We report the calculated density of states near the Fermi level and maximum atomic spin moment of 16 crystals of three elements. All values come from LDA runs in SIESTA. Prior relaxation of the structures used PBE.

```
crystal    structure  DOS within 0.2 eV of the Fermi level (states/eV per atom)  max. spin moment of an atom (μB)
FePt3B2         Fmm2                                                       0.75                               2.5
Co3IrSi4          Pm                                                       0.49                               0.2
Sr2RuO4       I4/mmm                                                       0.50                               0.0
Co2AgRh         P3m1                                                       0.87                               1.7
Co2AgIr         P3m1                                                       0.92                               1.7
Fe2Co3Ni        P3m1                                                       1.23                               2.5
NaMnP         P4/nmm                                                       0.59                               1.4
Al5Co3Ni2      P-6m2                                                       0.95                               1.7
MnFe2Au         Pmm2                                                       0.97                               3.4
MnAlAu2      Heusler                                                       0.41                               3.7
Fe3Co2Pd5       C2/m                                                       1.00                               3.0
Ti4CrN5         R-3m                                                       0.46                               2.0
Fe3Co2Pd      P4/mmm                                                       0.73                               2.8
CoNiCu2         Cmmm                                                       1.30                               1.6
MnFe4Co2        Fmm2                                                       1.13                               2.6
NbVO4           Cmmm                                                       0.62                               1.5
```

Knowing the density of states near the Fermi level of a crystal in this table says little about its maximum atomic spin moment.